Using PBE in PySCF, I worked out the maximum atomic spin moment and Fermi velocity for 9 crystals of the CsCl type, and these calculated values make up the table below. The geometries come from an earlier relaxation with PBEsol.

```
crystal	max. spin moment of an atom (μB)	mean Fermi velocity (×10⁵ m/s)
CrNi	0.000	1.962
MnNi	3.731	3.499
ErMg	2.529	0.668
ErZn	3.117	3.250
FeNi	2.912	3.017
DyMg	5.543	0.503
GdZn	7.439	4.547
GdIn	7.227	4.352
GdGa	7.127	5.034
```

- The maximum atomic spin moment ranges from 0.000 μB for CrNi up to 7.439 μB for GdZn.
- Broadly speaking, the maximum atomic spin moment and the Fermi velocity rise together, though there are some exceptions.
- DyMg and FeNi are a case where the tendency fails, since DyMg has the larger maximum atomic spin moment (5.543 μB compared with 2.912 μB) but a Fermi velocity that is lower (0.503 ×10⁵ m/s compared with 3.017 ×10⁵ m/s).